**Minimum direct gap and ionisation energy of films with (10-10) faces**

The table contains 8 films with (10-10) faces together with their minimum direct gap and ionisation energy, which were calculated with r2SCAN+D3(BJ) in the unnamed plane-wave code.

\begin{tabular}{lrrrr}
\hline
crystal & crystal structure & film & minimum direct gap (eV) & ionisation energy (eV) \\
\hline
Li2SnF6(10-10) & P-31m & 8.7 Å & 6.583 & 9.3 \\
SiO2(10-10) & – & 7 Å, O at the surface & 2.752 & 7.6 \\
H4NF(10-10) & P6\_3mc & 7.5 Å & 6.495 & 7.1 \\
Si5S2O8(10-10) & – & 7 Å, S at the surface & 1.823 & 6.9 \\
Mg2SnS3(10-10) & P-3m1 & 6.6 Å & 2.659 & 6.0 \\
CdCN2(10-10) & R-3m & 6.1 Å & 0.810 & 5.4 \\
In6SbAs2P3(10-10) & P31m & 19.5 Å & 0.897 & 5.0 \\
AlCuO2(10-10) & P6\_3/mmc & 12.3 Å & 2.372 & 4.8 \\
\hline
\end{tabular}

Crystals with a higher ionisation energy tended to have a larger minimum direct gap as well. This did not hold for CdCN2(10-10) and AlCuO2(10-10). The ionisation energy of CdCN2(10-10) was higher, 5.4 eV against 4.8 eV, yet its minimum direct gap was smaller, 0.810 eV against 2.372 eV.